Gathered in the table are 9 iron-doped crystals that contain iridium, together with their substitution energy and change in volume per atom as calculated with the unnamed code using PBEsol.

\begin{tabular}{lrrrr}
\hline
crystal & crystal structure & defect & substitution energy (eV) & change in volume (\%) \\
\hline
Co2NiIrSi4 & Pm & Fe-doped, cell of 32 atoms & 0.2 & -0.5 \\
Al6Cu5Ir & Pmmm & Fe-doped, cell of 24 atoms & -0.6 & -1.0 \\
AlIr & CsCl type & Fe-doped, cell of 32 atoms & 2.0 & -0.1 \\
Zr2AuIrSn2 & R3m & Fe-doped, cell of 24 atoms & 1.7 & -1.2 \\
ThIr3B2 & P6/mmm & Fe-doped, cell of 36 atoms & 0.6 & -0.9 \\
Al4CoCu2Ir & Cmm2 & Fe-doped, cell of 32 atoms & 0.8 & 0.0 \\
Co3IrSi4 & R3 & Fe-doped, cell of 32 atoms & 0.0 & -1.5 \\
TaCo4Ir & F-43m & Fe-doped, cell of 24 atoms & -0.2 & 0.2 \\
BaIn9Ir2 & P6/mmm & Fe-doped, cell of 24 atoms & 0.9 & -1.3 \\
\hline
\end{tabular}

Within this table, the change in volume per atom and the substitution energy show no clear relation to each other. Fe-doped Co3IrSi4 has the smallest change in volume per atom in the table, −1.5 %, whereas that of Fe-doped TaCo4Ir, 0.2 %, is the largest. The defect energies are for neutral defects, with atoms exchanged with the pure elements.